## Crystals of space group P-3m1 compared by density, density of states near the Fermi level and elastic constant C33

For this exercise we calculated the density, density of states near the Fermi level and elastic constant C33 of 15 crystals of space group P-3m1 with PBE+D3(BJ), using the unnamed plane-wave code, and collected the results in the table.

```
crystal   density (g/cm³)  DOS within 0.2 eV of the Fermi level (states/eV per atom)  C33 (GPa)
Ge3Se2S4            4.576                                                        0.1         35
PtPbS4              7.287                                                        0.2         34
GeSeS               4.879                                                        0.2         33
TiPtS4              5.647                                                        0.2         43
HfTiSe4             6.707                                                        0.2         53
TaSnSe4             7.309                                                        0.3         47
HfSnTe4             7.409                                                        0.3         39
In2SeS2             4.573                                                        0.4         38
LiTi3S6             3.384                                                        0.4         77
NbSnS4              4.613                                                        0.4         44
HfTiTe4             7.598                                                        0.4         60
VSnSe4              6.004                                                        0.4         43
PtSn2              10.584                                                        0.5        127
PtPb2              13.074                                                        0.5         82
Nb2SnS6             4.646                                                        0.5         49
```

The elastic constant C33 is highest for PtSn2, at 127 GPa, and lowest for GeSeS, at 33 GPa. Compare the density of states near the Fermi level with the elastic constant C33: where one is higher, the other is usually higher too. A counterexample is found in In2SeS2 and HfTiSe4: 0.4 states/eV per atom against 0.2 states/eV per atom in density of states near the Fermi level, so In2SeS2 has the higher density of states near the Fermi level, but 38 GPa against 53 GPa in elastic constant C33, so its elastic constant C33 is lower.